### Calculated lattice parameter b and lattice parameter a of crystals of space group Ibam that contain phosphorus

I have now computed lattice parameter b and lattice parameter a for 8 crystals of space group Ibam that contain phosphorus with PBE+U, running VASP, and the results are collected in the following table. Unlike the other columns, the mean atomic mass needs no calculation beyond the formula.

| crystal | mean atomic mass (u) | b (Å) | a (Å) |
|---|---|---|---|
| Eu2Cu3P4 | 68.7 | 11.815 | 9.38 |
| KEu2GaP2 | 79.1 | 16.590 | 6.41 |
| Eu2Cu3As2P2 | 78.5 | 12.019 | 9.87 |
| Eu2SnP2 | 96.9 | 11.819 | 7.76 |
| Gd2V2Cr2P5 | 61.4 | 16.280 | 7.66 |
| Eu2Pd3P5 | 77.8 | 11.657 | 9.86 |
| NaEu2AlP2 | 69.3 | 13.055 | 7.74 |
| Gd2Cu3P4 | 69.9 | 11.091 | 9.87 |

I find the largest lattice parameter b for KEu2GaP2, at 16.590 Å, and the smallest lattice parameter b for Gd2Cu3P4, at 11.091 Å. Broadly, a crystal with a larger lattice parameter a has a smaller lattice parameter b in these results. The trend fails for Eu2Cu3As2P2 and Eu2Cu3P4. Eu2Cu3As2P2 leads in lattice parameter a, 9.87 Å to 9.38 Å, and yet its lattice parameter b of 12.019 Å is larger than the 11.815 Å of Eu2Cu3P4.